For 14 crystals of space group Pm that contain germanium, densities of states near the Fermi level were calculated with PBE in FLEUR and are given in the table. The crystal structures had been relaxed with PBEsol beforehand. Mean atomic masses were taken from the formulas and were not a result of the calculations.

```
crystal      DOS within 0.2 eV of the Fermi level (states/eV per atom)  mean atomic mass (u)
Pt2Ir2Si3Ge                                                       0.14                 116.4
PdPt3Si3Ge                                                        0.24                 106.1
PdPt2RuGe4                                                        0.24                 111.0
PtIr3Si3Ge                                                        0.25                 116.1
Ni2Ir2Si3Ge                                                       0.27                  82.3
CoNi3Si2Ge2                                                       0.28                  54.6
Pd3PtGe4                                                          0.29                 100.6
Pd3PtSiGe3                                                        0.29                  95.0
Ni3PtSi2Ge2                                                       0.30                  71.6
Ni3PdSi2Ge2                                                       0.30                  60.5
Ni2Pd2SiGe3                                                       0.33                  72.0
CoPd5Si2Ge                                                        0.46                  80.0
NbMo3Si3Ge                                                        0.48                  67.2
Ti2PdRuGe4                                                        0.63                  74.2
```

At the top of the range in density of states near the Fermi level stood Ti2PdRuGe4 with 0.63 states/eV per atom, and at the bottom Pt2Ir2Si3Ge with 0.14 states/eV per atom. On the whole, a higher mean atomic mass went with a lower density of states near the Fermi level in this table. Against this tendency, CoPd5Si2Ge had a higher mean atomic mass than CoNi3Si2Ge2 (80.0 u and 54.6 u) but a higher density of states near the Fermi level (0.46 states/eV per atom and 0.28 states/eV per atom).